The following table gives calculated values of maximum shift of a host atom, defect formation energy and gap between filled and empty levels for 17 point defects in crystals that contain selenium. All calculations used r2SCAN+rVV10 and were run in the unnamed code.

| crystal | crystal structure | defect | max. shift of a host atom (Å) | defect formation energy (eV) | gap between filled and empty levels (eV) |
|---|---|---|---|---|---|
| Zn4SeS3 | P3m1 | S vacancy (site 1 of 3), cell of 31 atoms | 0.583 | 4.401 | 1.60 |
| WMo3Te6Se2 | P3m1 | Mo vacancy (site 1 of 3), cell of 35 atoms | 0.257 | 3.952 | 0.00 |
| Cd2SeS | P-4m2 | Se-on-Cd antisite, cell of 32 atoms | 0.155 | 3.186 | 1.04 |
| W2Se3S | P3m1 | Se vacancy (site 2 of 3), cell of 23 atoms | 0.094 | 3.135 | 0.69 |
| GeBi3SbSe7 | P3m1 | Sb interstitial, cell of 37 atoms | 0.787 | 2.807 | 0.00 |
| Zr4Te3Se3S2 | P3m1 | Se vacancy (site 3 of 3), cell of 47 atoms | 0.700 | 2.626 | 0.00 |
| GeSe | Pnma | Ge interstitial, cell of 33 atoms | 0.747 | 2.546 | 0.00 |
| GeSb2Te2Se2 | R3m | Sb interstitial, cell of 29 atoms | 1.078 | 2.180 | 0.00 |
| Ge7SnSe7S | Pm | Ge interstitial, cell of 33 atoms | 1.268 | 1.820 | 0.00 |
| Pb7TeSeS5 | R3m | Cu interstitial, cell of 43 atoms | 0.248 | 1.282 | 0.00 |
| Tl3AsSe3 | R3m | Tl interstitial, cell of 29 atoms | 0.690 | 0.903 | 0.00 |
| PtSn3Se8 | P-3m1 | Sn interstitial, cell of 37 atoms | 0.374 | 0.556 | 0.00 |
| Zn2SeS | P3m1 | Se-on-S antisite (site 2 of 3), cell of 48 atoms | 0.102 | 0.388 | 2.07 |
| ZnCdSeS | Pmm2 | Se-on-S antisite, +0.75% biaxial strain in the (100) plane, cell of 32 atoms | 0.094 | 0.289 | 1.40 |
| GaIn3Se4 | P3m1 | Ga-on-In antisite (site 3 of 3), cell of 32 atoms | 0.182 | 0.018 | 0.80 |
| WMoSe2S2 | P3m1 | S-on-Se antisite (site 3 of 4), cell of 36 atoms | 0.034 | −0.615 | 0.57 |
| LiAsSe2 | C2/m | Li interstitial, cell of 33 atoms | 0.315 | −1.217 | 0.00 |

The maximum shift of a host atom ranges from 0.034 Å for the S-on-Se antisite in WMoSe2S2 to 1.268 Å for the Ge interstitial in Ge7SnSe7S. A larger maximum shift of a host atom mostly goes with a smaller gap between filled and empty levels in this table. An exception: the S vacancy in Zn4SeS3 has a larger maximum shift of a host atom than the S-on-Se antisite in WMoSe2S2 (0.583 Å and 0.034 Å), but the gap between filled and empty levels of the S vacancy in Zn4SeS3, 1.60 eV, is larger than that of the S-on-Se antisite in WMoSe2S2, 0.57 eV. Averaged over the 4 crystals that contain germanium, the maximum shift of a host atom is 0.970 Å, compared with 0.294 Å for the remaining crystals. All defects are taken as neutral. Their energies are given for exchange of atoms with the pure elements.